Below are density and volume per atom for 7 elemental crystals. The values were computed with HCTH407, using ABACUS.

| crystal | structure | density (g/cm³) | volume per atom (Å³) |
|---|---|---|---|
| Li | bcc | 0.55 | 20.81 |
| K | bcc | 0.83 | 78.52 |
| Na | bcc | 0.97 | 39.26 |
| Sn | diamond | 5.12 | 38.52 |
| V | bcc | 6.39 | 13.23 |
| Nb | bcc | 8.74 | 17.65 |
| W | bcc | 19.67 | 15.52 |

Volume per atom ranges from 13.23 Å³ for V to 78.52 Å³ for K. In most cases, the higher the density, the smaller the volume per atom. Na and Li depart from this. The density of Na is higher (0.97 g/cm³ against 0.55 g/cm³), but its volume per atom is larger (39.26 Å³ against 20.81 Å³). Na is denser than Li despite a larger volume per atom. Its atoms are heavier on average: 22.99 u against 6.94 u. Since density is mean atomic mass divided by volume per atom, this accounts for the difference.